Calculated values (PET-OMAD-S, UPET 0.3.1) of the shear modulus and elastic constant C33 are listed for 21 crystals that contain arsenic.

| crystal | structure | shear modulus (GPa) | C33 (GPa) |
|---|---|---|---|
| MoSiAs | P4/nmm | 67.16 | 277.7 |
| InBAsN | R3m | 61.11 | 273.8 |
| YCuAsP | P4/nmm | 58.69 | 169.6 |
| AlGa2AsP2 | I-4m2 | 42.24 | 111.3 |
| Ga4SbAs2P | P-42m | 37.38 | 95.3 |
| Al3Ga2As5 | R3m | 36.68 | 130.3 |
| Ga7SbAs6 | R3m | 35.64 | 123.7 |
| Ga3SbAs2 | P3m1 | 34.05 | 116.8 |
| Ga3In2As2P3 | R3m | 33.60 | 134.6 |
| AlGa2SbAs2 | P3m1 | 32.93 | 118.8 |
| Al2GaSbAs2 | P3m1 | 32.71 | 121.8 |
| Al3SbAs2 | I-4m2 | 32.31 | 87.6 |
| Cu4SbAs | P4mm | 30.80 | 185.0 |
| HgSnAsN | P3m1 | 26.68 | 126.1 |
| In6As5P | P3m1 | 26.37 | 103.3 |
| Ca2AsBr | R-3m | 20.10 | 48.8 |
| VZn2InAs4 | I-4 | 16.23 | 79.5 |
| Li4AsI | I4/mmm | 12.57 | 82.3 |
| KSr2AsI2 | P-6m2 | 12.32 | 44.0 |
| K4ZnAsP | R3m | 7.25 | 40.8 |
| K3As | P6_3/mmc | 6.55 | 30.3 |

- The highest elastic constant C33 belongs to MoSiAs, at 277.7 GPa. The lowest belongs to K3As, at 30.3 GPa.
- Crystals with a higher shear modulus mostly have a higher elastic constant C33 as well.
- This does not hold for AlGa2AsP2 and Cu4SbAs. The shear modulus of AlGa2AsP2, 42.24 GPa, exceeds the 30.80 GPa of Cu4SbAs, but the elastic constant C33 of AlGa2AsP2 is lower: 111.3 GPa against 185.0 GPa.
- Average elastic constant C33 of the 3 crystals that contain potassium: 38.4 GPa. Of the others: 132.6 GPa.